The table below lists band gap, mean nearest-neighbour distance, shear modulus and Debye temperature for 11 crystals that contain magnesium, all calculated with WC in SIESTA.

```
crystal                    band gap (eV)  mean nearest-neighbour distance (Å)  shear modulus (GPa)  elastic Debye temperature (K)
MgSn3Se4 (Pm-3m)                     0.0                                2.955                 30.1                         260.29
MgAl3 (Cmmm)                         0.0                                2.923                 35.0                         479.43
Mg2Ge (antifluorite)                 0.5                                2.768                 45.8                         452.39
Mg8Si3Ge (Pm-3m)                     0.2                                2.755                 48.0                         543.42
MgNi2Te3 (P6_322)                    0.0                                2.715                 27.2                         239.87
MgPbN2 (R-3m)                        0.0                                2.324                 96.2                         475.35
MgZrN2 (R-3m)                        1.0                                2.237                133.1                         738.36
CaMg2N2 (P-3m1)                      2.0                                2.221                 75.2                         704.09
MgAuF3 (cubic perovskite)            0.0                                2.133                 36.3                         317.36
MgO (rock salt)                      4.4                                2.122                124.7                         920.55
MgZnO2 (Pmc2_1)                      2.0                                1.974                 39.1                         446.51
```

Roughly speaking, Debye temperature follows shear modulus: a higher shear modulus mostly goes with a higher Debye temperature. Mg2Ge and MgAl3 don't fit this. The shear modulus of Mg2Ge is higher (45.8 GPa vs. 35.0 GPa), but its Debye temperature of 452.39 K is lower than the 479.43 K of MgAl3.

Likewise for MgPbN2 and Mg8Si3Ge: with 96.2 GPa against 48.0 GPa, MgPbN2 has the higher shear modulus, yet MgPbN2 is the one whose Debye temperature is lower (475.35 K vs. 543.42 K). MgO comes out with the highest Debye temperature, 920.55 K. The lowest Debye temperature belongs to MgNi2Te3, at 239.87 K. Mean Debye temperature: 639.27 K for the 3 crystals that contain nitrogen, 457.48 K for all others.